Table of band gap and mean nearest-neighbour distance, calculated with PBE+D3(BJ) in the unnamed plane-wave code, covering 13 crystals of space group C2.

```
crystal     band gap (eV)  mean nearest-neighbour distance (Å)
NbI2O               0.752                               2.3427
P4S3O3              2.039                               1.8097
TaSeS               0.000                               2.5056
KLiH2O2             3.395                               1.3826
MgTiP2Te6           0.000                               2.5285
Ti3Br5ClF6          0.636                               2.1204
Bi4S3O3             0.603                               2.3728
MgTiP2S6            0.000                               2.1583
PtSeS               0.000                               2.4358
KCuH2O2             2.321                               1.3989
MgTiP2Se6           0.000                               2.3286
Sb4S3O3             1.488                               2.1769
As4S3O3             2.076                               1.9678
```

The band gap shows no steady trend as one element is swapped for the next down its group (P4S3O3 2.039 eV, As4S3O3 2.076 eV, Sb4S3O3 1.488 eV, Bi4S3O3 0.603 eV). Where the band gap is larger, the mean nearest-neighbour distance tends to be smaller. NbI2O goes against this: its band gap is larger than that of MgTiP2S6 (0.752 eV against 0.000 eV), yet its mean nearest-neighbour distance of 2.3427 Å is larger than the 2.1583 Å of MgTiP2S6.